Here we report calculated volume per atom and formation energy for 10 crystals that contain tantalum. All values come from PBE calculations run in CP2K 2026.2.

```
crystal            volume per atom (Å³)  formation energy (eV/atom)
Y2TaNbO8 (P1)                    12.200                     −3.1547
TaVO5 (Pmm2)                     13.184                     −2.5575
TiTaC (Cmmm)                     13.595                     −0.6704
TiTaV2Si8 (C222)                 13.619                     −0.4724
Ta2O5 (Pmmn)                     13.876                     −2.9168
TiTaAl2 (P4/mmm)                 16.390                     −0.3205
LiTa2Mo (Heusler)                16.417                      0.2119
Ta2W3 (C2/m)                     16.725                     −0.0669
Zr2TiTaSi4 (Pmm2)                16.863                     −0.4489
TaSbS8 (P422)                    22.225                     −0.2332
```

Broadly, where the formation energy is higher, the volume per atom is larger too. TiTaC and Ta2O5 run against this pattern. TiTaC has the higher formation energy (−0.6704 eV/atom vs. −2.9168 eV/atom), and still its volume per atom, 13.595 Å³, is smaller than the 13.876 Å³ found for Ta2O5. Averaged over the 3 crystals that contain oxygen, the volume per atom is 13.087 Å³. For the remaining crystals it is 16.548 Å³. The volume per atom is largest for TaSbS8 (22.225 Å³) and smallest for Y2TaNbO8 (12.200 Å³).